This table presents the Young's modulus and c-axis thermal expansion coefficient at 300 K of 9 crystals of space group P6_3/mmc. The values were computed with PET-OMAD-S using UPET.

| crystal | Young's modulus (GPa) | c-axis thermal expansion coefficient at 300 K (×10⁻⁶/K) |
|---|---|---|
| Ti3Ga | 150.91 | -2.37 |
| Li3Sb | 54.62 | 128.03 |
| AlInO3 | 234.87 | 3.64 |
| KZnSb | 47.63 | 64.55 |
| BaAgBi | 55.99 | 46.05 |
| BaAgSb | 65.29 | 41.55 |
| LiO | 131.97 | 16.27 |
| SrLiP | 83.71 | -8.69 |
| KLiTe | 30.76 | 66.47 |

Among the crystals in the table, Li3Sb has the largest c-axis thermal expansion coefficient at 300 K, at 128.03 ×10⁻⁶/K, while SrLiP has the smallest, at -8.69 ×10⁻⁶/K. As a rule, those crystals whose Young's modulus is higher have a c-axis thermal expansion coefficient at 300 K that is smaller. Not every crystal fits. AlInO3 has a higher Young's modulus than SrLiP (234.87 GPa against 83.71 GPa), but a larger c-axis thermal expansion coefficient at 300 K (3.64 ×10⁻⁶/K against -8.69 ×10⁻⁶/K).